**Crystals of space group Pnma: minimum optical phonon frequency and maximum zone-centre phonon frequency without LO shift**

We ran HSE06 calculations in the unnamed code for 12 crystals of space group Pnma. The table shows the resulting minimum optical phonon frequency and maximum zone-centre phonon frequency without LO shift.

```json
[
  {"crystal": "CsGeBr3", "min. optical phonon at Γ (cm⁻¹)": -85, "max. phonon at Γ, no LO shift (cm⁻¹)": 209.1},
  {"crystal": "CsSnBr3", "min. optical phonon at Γ (cm⁻¹)": -48, "max. phonon at Γ, no LO shift (cm⁻¹)": 181.9},
  {"crystal": "CsBaBr3", "min. optical phonon at Γ (cm⁻¹)": 16, "max. phonon at Γ, no LO shift (cm⁻¹)": 143.0},
  {"crystal": "CsSrBr3", "min. optical phonon at Γ (cm⁻¹)": 16, "max. phonon at Γ, no LO shift (cm⁻¹)": 175.6},
  {"crystal": "CsPbBr3", "min. optical phonon at Γ (cm⁻¹)": 17, "max. phonon at Γ, no LO shift (cm⁻¹)": 145.6},
  {"crystal": "LaLuSe3", "min. optical phonon at Γ (cm⁻¹)": 23, "max. phonon at Γ, no LO shift (cm⁻¹)": 206.4},
  {"crystal": "LaLuS3", "min. optical phonon at Γ (cm⁻¹)": 33, "max. phonon at Γ, no LO shift (cm⁻¹)": 347.6},
  {"crystal": "SnS", "min. optical phonon at Γ (cm⁻¹)": 38, "max. phonon at Γ, no LO shift (cm⁻¹)": 299.4},
  {"crystal": "LaLuO3", "min. optical phonon at Γ (cm⁻¹)": 74, "max. phonon at Γ, no LO shift (cm⁻¹)": 630.7},
  {"crystal": "NiGe", "min. optical phonon at Γ (cm⁻¹)": 108, "max. phonon at Γ, no LO shift (cm⁻¹)": 277.2},
  {"crystal": "RuSi", "min. optical phonon at Γ (cm⁻¹)": 125, "max. phonon at Γ, no LO shift (cm⁻¹)": 440.9},
  {"crystal": "TiSi", "min. optical phonon at Γ (cm⁻¹)": 177, "max. phonon at Γ, no LO shift (cm⁻¹)": 472.9}
]
```

The minimum optical phonon frequency spans from -85 cm⁻¹ for CsGeBr3 to 177 cm⁻¹ for TiSi. Crystals with a higher maximum zone-centre phonon frequency without LO shift tend to have a higher minimum optical phonon frequency as well. Not all crystals follow it. CsGeBr3 has a higher maximum zone-centre phonon frequency without LO shift than CsPbBr3, 209.1 cm⁻¹ versus 145.6 cm⁻¹. Its minimum optical phonon frequency, however, is lower: -85 cm⁻¹ versus 17 cm⁻¹. In the series CsGeBr3 -85 cm⁻¹, CsSnBr3 -48 cm⁻¹, CsPbBr3 17 cm⁻¹, one element is replaced by the next one down its group. Each time, the minimum optical phonon frequency increases. Check the table for negative frequencies. Each one is an imaginary frequency. When you find one, the structure is not stable in this form.